Calculated band gaps of crystals of three elements

Calculations with PBEsol+D3 in GPAW provide the band gaps of 10 crystals of three elements, which are set out in the table below. Structural relaxation had been performed earlier with PBE, and the resulting crystal structures were used as they were. The mean atomic mass listed in the table is not a result of the calculations but follows directly from the chemical formula.

| crystal | mean atomic mass (u) | band gap (eV) |
|---|---|---|
| CaGa2Si2 (I4/mmm) | 47.1 | 0.000 |
| GaInO3 (R-3) | 46.5 | 1.387 |
| MgSeO4 (Cmcm) | 27.9 | 2.867 |
| GaInO3 (R32) | 46.5 | 1.301 |
| Cu3AuSn4 (P2/m) | 107.8 | 0.000 |
| LiAuTe (Fddd) | 110.5 | 1.185 |
| Sb4Te3Se3 (C2/m) | 110.7 | 0.000 |
| CaZn3O4 (Amm2) | 37.5 | 1.137 |
| Ga3Sb2P (I-4m2) | 80.6 | 0.000 |
| Al2InN3 (P-3m1) | 35.1 | 2.283 |

Taken as a group, the 4 crystals that contain oxygen show a mean band gap of 1.673 eV, compared with 0.578 eV for the others. As a rough tendency, rather than a strict rule, the mean atomic mass is lower for those crystals whose band gap is larger. The comparison between LiAuTe and CaGa2Si2 does not fit this picture. The band gap of LiAuTe is 1.185 eV, larger than the 0.000 eV of CaGa2Si2, but the mean atomic mass of LiAuTe is higher, at 110.5 u compared with 47.1 u.